**Density of states near the Fermi level, energy above the bulk, mean nearest-neighbour distance and work function for sheets that contain iron**

For 9 sheets that contain iron I ran PBE+D3(BJ) calculations in VASP 6.6.1. The table shows the resulting density of states near the Fermi level, energy above the bulk, mean nearest-neighbour distance and work function.

```
crystal            form  DOS within 0.2 eV of the Fermi level (states/eV per atom)  energy above the bulk (J/m²)  mean nearest-neighbour distance (Å)  work function (eV)
FeRuTeC        2 layers                                                        0.8                           0.7                               2.1752               4.154
FeTe           3 layers                                                        0.6                           0.6                               2.5530               4.290
NbFeSe4    single layer                                                        0.3                           0.5                               2.4415               4.719
Fe2TeSe        2 layers                                                        0.7                           0.6                               2.4335               4.738
NbFeTe3    single layer                                                        0.4                           0.6                               2.6639               4.745
Ca2FeClO3  single layer                                                        0.4                           0.5                               2.1806               4.753
FeS        single layer                                                        0.5                           0.5                               2.1630               4.786
Mn2FeO6        2 layers                                                        0.5                           0.2                               1.9041               7.251
FeCoO4         2 layers                                                        0.6                           0.3                               1.8757               7.512
```

As a rough trend, the entries with a larger mean nearest-neighbour distance have a smaller work function. One case that doesn't fit is NbFeTe3 compared with FeRuTeC. The mean nearest-neighbour distance of NbFeTe3 is 2.6639 Å and that of FeRuTeC is 2.1752 Å, but the work function of NbFeTe3 (4.745 eV) is larger than the 4.154 eV of FeRuTeC. Of all the entries, NbFeTe3 comes out with the largest mean nearest-neighbour distance (2.6639 Å), while the smallest mean nearest-neighbour distance belongs to FeCoO4 (1.8757 Å).